**Worked example: surface energy, ionisation energy, electron affinity and mean nearest-neighbour distance of films with (11-20) faces**

Consider the 13 films with (11-20) faces in the table below, whose surface energy, ionisation energy, electron affinity and mean nearest-neighbour distance have been obtained from PBEsol calculations run in VASP.

| crystal | crystal structure | film | surface energy (J/m²) | ionisation energy (eV) | electron affinity (eV) | mean nearest-neighbour distance (Å) |
|---|---|---|---|---|---|---|
| Y2ScInN4(11-20) | R-3m | 6.7 Å | 2.1 | 3.615 | 2.6 | 2.151 |
| BeO(11-20) | wurtzite | 8.1 Å | 1.6 | 7.369 | 1.3 | 1.587 |
| ZrSiC2(11-20) | P6_3mc | 8.4 Å | 1.4 | 3.382 | 3.1 | 1.908 |
| MgScGaO4(11-20) | R3m | 4.9 Å | 1.4 | 5.617 | 2.6 | 1.930 |
| Mg2ZnS3(11-20) | P-3m1 | 7.3 Å | 0.8 | 5.299 | 3.7 | 2.369 |
| AlIn3P4(11-20) | P3m1 | 6.1 Å | 0.7 | 5.561 | 4.4 | 2.453 |
| AlIn2Sb2As(11-20) | P3m1 | 11.1 Å | 0.5 | 4.796 | 4.1 | 2.631 |
| In5As4P(11-20) | R3m | 4.3 Å | 0.5 | 5.162 | 3.6 | 2.560 |
| In3Sb2As(11-20) | P3m1 | 9.0 Å | 0.4 | 4.688 | 4.0 | 2.720 |
| ZnAlSbTe(11-20) | R3m | 4.3 Å | 0.4 | 5.256 | 3.5 | 2.594 |
| MnZnTe2(11-20) | R3m | 6.5 Å | 0.4 | 4.609 | 4.5 | 2.610 |
| CdHgSeS(11-20) | R3m | 6.4 Å | 0.3 | 5.573 | 4.5 | 2.517 |
| NaBiSe2(11-20) | R3m | 9.8 Å | 0.1 | 5.210 | 3.9 | 2.708 |

The mean nearest-neighbour distance ranges from 1.587 Å for BeO(11-20) up to 2.720 Å for In3Sb2As(11-20). As a rule, though not without exceptions, a higher surface energy goes together with a smaller mean nearest-neighbour distance in this table. A case that runs against it is AlIn2Sb2As(11-20), whose surface energy of 0.5 J/m² exceeds the 0.3 J/m² of CdHgSeS(11-20), while its mean nearest-neighbour distance of 2.631 Å is larger than the value for CdHgSeS(11-20), 2.517 Å.